Calculated minimum direct gap and mean nearest-neighbour distance of crystals that contain scandium

The table lists the minimum direct gap and mean nearest-neighbour distance of 15 crystals that contain scandium. The values were calculated with LDA in SIESTA 5.4.2. The column for mean atomic mass is taken from the formula of each crystal. It is not a calculated result.

```
crystal                minimum direct gap (eV)  mean atomic mass (u)  mean nearest-neighbour distance (Å)
ScGeSe2I (I-4m2)                           0.8                    80                                 2.65
ScSbTeSe2 (P2/m)                           0.9                    90                                 2.73
ScN (P6_3/mmc)                             1.0                    29                                 2.12
Ba2ScTaO6 (P4/mmm)                         1.0                    60                                 2.15
ScCuW2O8 (P2)                              1.0                    50                                 1.88
ScAlSb2O6 (Pmm2)                           1.2                    41                                 1.94
ScPtSb (half-Heusler)                      1.2                   121                                 2.72
Y2ScGaN4 (R3m)                             1.2                    44                                 2.27
YSc2Ga2N5 (R3m)                            1.3                    39                                 2.19
ScNiSb (half-Heusler)                      1.4                    75                                 2.59
Sc2AlN3 (C2/c)                             1.4                    26                                 2.11
Sc3GaN4 (R-3m)                             1.5                    33                                 2.18
Sc2Al3In3N8 (Cmm2)                         1.9                    39                                 1.99
Ba2ScNbO6 (Fm-3m)                          2.6                    51                                 2.17
ScAlO3 (I4/mcm)                            2.7                    24                                 1.89
```

Crystals with a larger mean nearest-neighbour distance mostly have a higher mean atomic mass as well. The tendency does not hold for ScN and ScCuW2O8. The mean nearest-neighbour distance of ScN is larger: 2.12 Å against 1.88 Å. But its mean atomic mass is lower: 29 u against 50 u. The smallest mean nearest-neighbour distance is found for ScCuW2O8, with 1.88 Å. The largest is found for ScSbTeSe2, with 2.73 Å. The calculations say nothing about whether every crystal here can be made. Some have so far been described only on paper.